## Results for crystals that contain tin: density and mean nearest-neighbour distance

We calculated the density and mean nearest-neighbour distance of 9 crystals that contain tin. The calculations used PBEsol and were run in VASP. Unlike the other columns, the mean atomic mass was not calculated. It is taken from the formula.

| crystal | structure | density (g/cm³) | mean atomic mass (u) | mean nearest-neighbour distance (Å) |
|---|---|---|---|---|
| SnPb2TeS2 | C2/c | 7.3 | 120.80 | 2.915 |
| Hf4ZnSn | C2/m | 12.3 | 149.68 | 2.908 |
| HgSnTeS | P4/mmm | 7.7 | 119.74 | 2.881 |
| LaGdAg4Sn4 | P4mm | 8.5 | 120.25 | 2.823 |
| La6ZnSnC2 | P4/mmm | 6.4 | 104.16 | 2.771 |
| Cu3Ag3SnBi | Pmm2 | 10.2 | 105.24 | 2.701 |
| SrSnS3 | P6_3/mmc | 4.1 | 60.50 | 2.701 |
| Si3Sn | Pmn2_1 | 3.6 | 50.74 | 2.401 |
| SnO2 | I4/mmm | 2.8 | 50.24 | 1.919 |

As a tendency, the mean atomic mass is higher in crystals whose mean nearest-neighbour distance is larger. SnPb2TeS2 and Hf4ZnSn go against this. SnPb2TeS2 has a larger mean nearest-neighbour distance (2.915 Å against 2.908 Å), yet its mean atomic mass is lower (120.80 u against 149.68 u). SnPb2TeS2 has the largest mean nearest-neighbour distance in the table, 2.915 Å. SnO2 has the smallest, 1.919 Å.